Results for crystals of two elements: Drude plasma energy, product of resistivity and mean free path and heat capacity at 300 K

Below are 15 crystals of two elements with their Drude plasma energy, product of resistivity and mean free path and heat capacity at 300 K, each calculated with PBEsol using VASP 6.6.1.

```json
[
  {"crystal": "PtRh3", "structure": "Cu3Au type", "Drude plasma energy (eV)": 9.3, "resistivity × mean free path (×10⁻¹⁶ Ω m²)": 3.3, "isobaric heat capacity at 300 K (J/(K·mol of atoms))": 25.03},
  {"crystal": "LiAg", "structure": "CsCl type", "Drude plasma energy (eV)": 7.7, "resistivity × mean free path (×10⁻¹⁶ Ω m²)": 9.4, "isobaric heat capacity at 300 K (J/(K·mol of atoms))": 23.68},
  {"crystal": "LiCd", "structure": "Fd-3m", "Drude plasma energy (eV)": 7.3, "resistivity × mean free path (×10⁻¹⁶ Ω m²)": 10.0, "isobaric heat capacity at 300 K (J/(K·mol of atoms))": 24.07},
  {"crystal": "ScPt", "structure": "CsCl type", "Drude plasma energy (eV)": 7.3, "resistivity × mean free path (×10⁻¹⁶ Ω m²)": 7.2, "isobaric heat capacity at 300 K (J/(K·mol of atoms))": 25.18},
  {"crystal": "ZrAl3", "structure": "Cu3Au type", "Drude plasma energy (eV)": 6.7, "resistivity × mean free path (×10⁻¹⁶ Ω m²)": 9.5, "isobaric heat capacity at 300 K (J/(K·mol of atoms))": 23.06},
  {"crystal": "Mg5Cd", "structure": "P-62m", "Drude plasma energy (eV)": 6.5, "resistivity × mean free path (×10⁻¹⁶ Ω m²)": 11.1, "isobaric heat capacity at 300 K (J/(K·mol of atoms))": 24.70},
  {"crystal": "NiBi", "structure": "NiAs type", "Drude plasma energy (eV)": 6.5, "resistivity × mean free path (×10⁻¹⁶ Ω m²)": 8.7, "isobaric heat capacity at 300 K (J/(K·mol of atoms))": 25.20},
  {"crystal": "CaHg", "structure": "CsCl type", "Drude plasma energy (eV)": 6.4, "resistivity × mean free path (×10⁻¹⁶ Ω m²)": 10.6, "isobaric heat capacity at 300 K (J/(K·mol of atoms))": 25.56},
  {"crystal": "Li3Cu", "structure": "Cu3Au type", "Drude plasma energy (eV)": 6.1, "resistivity × mean free path (×10⁻¹⁶ Ω m²)": 10.8, "isobaric heat capacity at 300 K (J/(K·mol of atoms))": 23.04},
  {"crystal": "ScAl3", "structure": "Cu3Au type", "Drude plasma energy (eV)": 5.8, "resistivity × mean free path (×10⁻¹⁶ Ω m²)": 13.1, "isobaric heat capacity at 300 K (J/(K·mol of atoms))": 22.79},
  {"crystal": "TaSi2", "structure": "I4/mmm", "Drude plasma energy (eV)": 5.7, "resistivity × mean free path (×10⁻¹⁶ Ω m²)": 12.8, "isobaric heat capacity at 300 K (J/(K·mol of atoms))": 22.48},
  {"crystal": "Al3Pt2", "structure": "P-3m1", "Drude plasma energy (eV)": 5.4, "resistivity × mean free path (×10⁻¹⁶ Ω m²)": 17.1, "isobaric heat capacity at 300 K (J/(K·mol of atoms))": 23.05},
  {"crystal": "LaCu5", "structure": "P6/mmm", "Drude plasma energy (eV)": 4.9, "resistivity × mean free path (×10⁻¹⁶ Ω m²)": 10.4, "isobaric heat capacity at 300 K (J/(K·mol of atoms))": 24.88},
  {"crystal": "LaHg", "structure": "CsCl type", "Drude plasma energy (eV)": 4.9, "resistivity × mean free path (×10⁻¹⁶ Ω m²)": 10.1, "isobaric heat capacity at 300 K (J/(K·mol of atoms))": 25.98},
  {"crystal": "LiAl", "structure": "Fd-3m", "Drude plasma energy (eV)": 3.0, "resistivity × mean free path (×10⁻¹⁶ Ω m²)": 30.9, "isobaric heat capacity at 300 K (J/(K·mol of atoms))": 22.31}
]
```

Crystals with a higher heat capacity at 300 K mostly have a smaller product of resistivity and mean free path, though the trend is not strict. One exception is CaHg, with a heat capacity at 300 K of 25.56 J/(K·mol of atoms) and a product of resistivity and mean free path of 10.6 ×10⁻¹⁶ Ω m², compared with LiAg, with a heat capacity at 300 K of 23.68 J/(K·mol of atoms) and a product of resistivity and mean free path of 9.4 ×10⁻¹⁶ Ω m². Its heat capacity at 300 K is higher, but its product of resistivity and mean free path is larger. Of all the crystals listed, LaHg has the highest heat capacity at 300 K (25.98 J/(K·mol of atoms)) and LiAl the lowest (22.31 J/(K·mol of atoms)). The mean heat capacity at 300 K is 22.80 J/(K·mol of atoms) for the 4 crystals that contain aluminium and 24.53 J/(K·mol of atoms) for all others.